**Crystals of space group I4/mmm that contain fluorine: mean nearest-neighbour distance and band gap**

Below are mean nearest-neighbour distance and band gap of 13 crystals of space group I4/mmm that contain fluorine. All values were calculated with PBE in VASP 6.6.1.

```
crystal     mean nearest-neighbour distance (Å)  band gap (eV)
Cs2AuF4                                  2.4437            0.0
Li3Co4O4F3                               2.0353            0.0
K2PdF4                                   2.2686            0.0
NbCrF6                                   1.9555            0.3
Li4AgF5                                  1.9645            0.5
Cd2SnF6                                  2.4103            1.6
Cd3Br4F2                                 2.4541            1.7
Na3ScI4F2                                2.5982            2.6
Na3ScBr4F2                               2.4596            3.4
Cs2CdF4                                  2.4791            4.0
CsRb3Br2F2                               3.2921            4.1
Na3ScCl4F2                               2.3646            4.2
Cs2RbF3                                  2.9184            5.2
```

A larger mean nearest-neighbour distance generally goes with a larger band gap here, though not in every case. Na3ScI4F2 and Na3ScCl4F2 go against this: Na3ScI4F2 has the larger mean nearest-neighbour distance (2.5982 Å against 2.3646 Å) but the smaller band gap (2.6 eV against 4.2 eV). A further exception is Cs2AuF4 versus Li4AgF5. Despite the larger mean nearest-neighbour distance of Cs2AuF4, 2.4437 Å against 1.9645 Å, its band gap is smaller, 0.0 eV against 0.5 eV. Mean nearest-neighbour distance is largest for CsRb3Br2F2 (3.2921 Å) and smallest for NbCrF6 (1.9555 Å). Series with one element going down its group: Na3ScCl4F2 2.3646 Å, Na3ScBr4F2 2.4596 Å, Na3ScI4F2 2.5982 Å. Mean nearest-neighbour distance rises at each step. For Cs2AuF4 and Cs2CdF4, mean nearest-neighbour distance nearly matches (2.4437 Å vs 2.4791 Å), but band gap does not (0.0 eV vs 4.0 eV).

PBE usually gives band gaps smaller than measured.